Crystals of two elements: band gaps

I used VASP with M06-SX to calculate the band gaps of 10 crystals of two elements, and the table lists the results. All structures had first been relaxed using r2SCAN+D3(BJ). I obtained the mean atomic mass from the formula, not from the calculations.

| crystal | band gap (eV) | mean atomic mass (u) |
|---|---|---|
| TaS2 (P6_3/mmc) | 0.00 | 82 |
| In2Te3 (R-3m) | 0.00 | 122 |
| PtSe2 (CdI2 type) | 0.00 | 118 |
| TaS2 (R-3m) | 0.00 | 82 |
| PI5 (P4/nmm) | 0.00 | 111 |
| TiS2 (CdI2 type) | 0.82 | 37 |
| Te2C (rutile) | 1.80 | 89 |
| HfS2 (CdI2 type) | 2.11 | 81 |
| Se2C (rutile) | 3.32 | 57 |
| CS2 (rutile) | 4.19 | 25 |

Where one crystal has a larger band gap than another, its mean atomic mass is in most cases lower. The tendency does not hold for HfS2 and TiS2. The band gap is 2.11 eV for HfS2 and 0.82 eV for TiS2, so it is larger for HfS2, whereas the mean atomic mass of HfS2 (81 u) is higher than that of TiS2 (37 u).